This brief covers 11 crystals that contain oxygen. Their density and formation energy were calculated with MACE-MPA-0+D3(BJ), run in MACE.

| crystal | structure | density (g/cm³) | formation energy (eV/atom) |
|---|---|---|---|
| HfO2 | P4_2/mnm | 9.266 | −3.764 |
| BaSrHf2O6 | Imm2 | 7.933 | −3.625 |
| LaBiSe2O | P4/nmm | 7.208 | −1.870 |
| BaCaZr2O6 | I-42m | 5.329 | −3.438 |
| BaTiAl2O6 | R32 | 5.089 | −2.871 |
| NaSc2AgO4 | C2/m | 4.830 | −2.716 |
| BaSrNb4O12 | P2/m | 4.748 | −2.931 |
| Mg3Zn3SeO5 | R32 | 4.520 | −1.824 |
| Hf2SnO6 | C222 | 4.323 | −2.734 |
| SnO2 | P6_422 | 3.704 | −1.441 |
| GeO2 | P6_3/mmc | 2.729 | −1.669 |

On the whole, the formation energy falls as the density rises. Compare LaBiSe2O with BaSrNb4O12: the density is 7.208 g/cm³ against 4.748 g/cm³, so higher for LaBiSe2O, while the formation energy of LaBiSe2O is higher, −1.870 eV/atom against −2.931 eV/atom. Averaged over the 3 crystals that contain hafnium, the formation energy is −3.374 eV/atom. The remaining crystals average −2.345 eV/atom.